# Mean nearest-neighbour distance and formation energy for a set of crystals of space group R-3m that contain molybdenum

This entry collects 12 crystals of space group R-3m that contain molybdenum. For each one, the mean nearest-neighbour distance and formation energy were calculated with PBE, and the runs were done in GPAW 26.7.0.

| crystal | mean nearest-neighbour distance (Å) | formation energy (eV/atom) |
|---|---|---|
| Nb2MoB6 | 1.98 | -0.5914 |
| TiMoC2 | 2.17 | -0.4958 |
| HfMoC2 | 2.23 | -0.4955 |
| ZrMoC2 | 2.24 | -0.4889 |
| TaMoB2 | 2.25 | -0.4631 |
| Al4NiRhMo2 | 2.59 | -0.2904 |
| Ti4AlMo2Sn | 2.73 | -0.2842 |
| Zn12WMo | 2.72 | 0.0065 |
| CrMoC2 | 2.11 | 0.0823 |
| RuMo | 2.75 | 0.1267 |
| WMo | 2.72 | 0.3900 |
| AgMo | 2.77 | 0.5035 |

The highest formation energy in the table belongs to AgMo, at 0.5035 eV/atom. At the other end, Nb2MoB6 has the lowest formation energy, at -0.5914 eV/atom. There is a general tendency for a higher formation energy to go with a larger mean nearest-neighbour distance. Do not expect it to hold for every pair. A case that breaks the pattern is CrMoC2. Its formation energy of 0.0823 eV/atom is higher than the -0.4631 eV/atom of TaMoB2, and yet its mean nearest-neighbour distance, at 2.11 Å, is smaller than the 2.25 Å of TaMoB2. Along the series TiMoC2 -0.4958 eV/atom, ZrMoC2 -0.4889 eV/atom, HfMoC2 -0.4955 eV/atom, only one element changes, moving down a group of the periodic table, but the formation energy neither rises nor falls all the way.